For 7 crystals that contain tantalum, this entry gives Fermi velocity, volume per atom and formation energy as obtained from r2SCAN+SOC calculations in the unnamed plane-wave code.

| crystal | mean Fermi velocity (×10⁵ m/s) | volume per atom (Å³) | formation energy (eV/atom) |
|---|---|---|---|
| TaNbC2 (P4/mmm) | 8.9 | 11.17 | −0.7161 |
| TaPt3 (Cu3Au type) | 2.5 | 15.63 | −0.5544 |
| TaMoCN (R3m) | 5.7 | 10.82 | −0.5427 |
| TaAl2Ru (I-4m2) | 4.7 | 15.10 | −0.3854 |
| TaAlCu2 (P4/mmm) | 6.4 | 13.74 | −0.1243 |
| Ta2GaMo (Heusler) | 2.5 | 16.53 | −0.0501 |
| ZrTa (Cmmm) | 4.2 | 20.08 | 0.1858 |

The volume per atom and the formation energy mostly rise together in this table. TaPt3 runs against this tendency: its volume per atom of 15.63 Å³ is larger than that of TaAlCu2 (13.74 Å³), yet its formation energy, −0.5544 eV/atom, is lower than the −0.1243 eV/atom of TaAlCu2.